**Overview of the calculated density of states near the Fermi level, defect formation energy and maximum shift of a host atom of point defects in crystals that contain carbon**

Calculations with PBEsol, carried out in the unnamed plane-wave code, provided the density of states near the Fermi level, defect formation energy and maximum shift of a host atom of the 9 point defects in crystals that contain carbon given in the table.

<table>
<tr><th>crystal</th><th>crystal structure</th><th>defect</th><th>DOS within 0.4 eV of the Fermi level (states/eV per atom)</th><th>defect formation energy (eV)</th><th>max. shift of a host atom (Å)</th></tr>
<tr><td>Zr5C3N2</td><td>R-3m</td><td>N vacancy, cell of 39 atoms</td><td>0.230</td><td>3.3</td><td>0.06</td></tr>
<tr><td>Zr2Ta5C7</td><td>C2/m</td><td>Zr vacancy, cell of 27 atoms</td><td>0.248</td><td>5.8</td><td>0.12</td></tr>
<tr><td>Ti4C3N</td><td>Pm-3m</td><td>N-on-C antisite, cell of 32 atoms</td><td>0.255</td><td>−2.1</td><td>0.01</td></tr>
<tr><td>HfTaNbC3</td><td>Imm2</td><td>Nb-on-Hf antisite, cell of 30 atoms</td><td>0.300</td><td>0.9</td><td>0.02</td></tr>
<tr><td>HfNbAlC</td><td>P-3m1</td><td>Hf-on-Nb antisite, cell of 32 atoms</td><td>0.344</td><td>−0.4</td><td>0.07</td></tr>
<tr><td>CrMoCN</td><td>P-6m2</td><td>N interstitial, cell of 33 atoms</td><td>0.448</td><td>3.7</td><td>0.52</td></tr>
<tr><td>Ti4HgPbC2</td><td>P-6m2</td><td>Ti interstitial, cell of 33 atoms</td><td>0.483</td><td>3.8</td><td>0.46</td></tr>
<tr><td>Zr3CN</td><td>R-3</td><td>C interstitial, cell of 31 atoms</td><td>0.507</td><td>−1.5</td><td>0.13</td></tr>
<tr><td>Y2CS</td><td>R-3m</td><td>Y vacancy, cell of 27 atoms</td><td>0.565</td><td>7.2</td><td>0.23</td></tr>
</table>

With 0.565 states/eV per atom, the Y vacancy in Y2CS has the highest density of states near the Fermi level of all crystals in the table, whereas the density of states near the Fermi level of the N vacancy in Zr5C3N2 is lowest, at 0.230 states/eV per atom. Where the maximum shift of a host atom is larger, the density of states near the Fermi level is mostly higher too.

One deviation from the trend is found when the N vacancy in Zr5C3N2 is compared with the N-on-C antisite in Ti4C3N: with a larger maximum shift of a host atom (0.06 Å against 0.01 Å), the N vacancy in Zr5C3N2 nevertheless has a density of states near the Fermi level that is lower (0.230 states/eV per atom against 0.255 states/eV per atom). Another deviation is observed for the Zr vacancy in Zr2Ta5C7 and the Nb-on-Hf antisite in HfTaNbC3. The larger maximum shift of a host atom is obtained for the Zr vacancy in Zr2Ta5C7 (0.12 Å, against 0.02 Å for the Nb-on-Hf antisite in HfTaNbC3), but the density of states near the Fermi level of the Zr vacancy in Zr2Ta5C7, 0.248 states/eV per atom, is lower than the value of 0.300 states/eV per atom obtained for the Nb-on-Hf antisite in HfTaNbC3. All defects were treated as neutral. Their energies are given for exchange of atoms with the pure elements.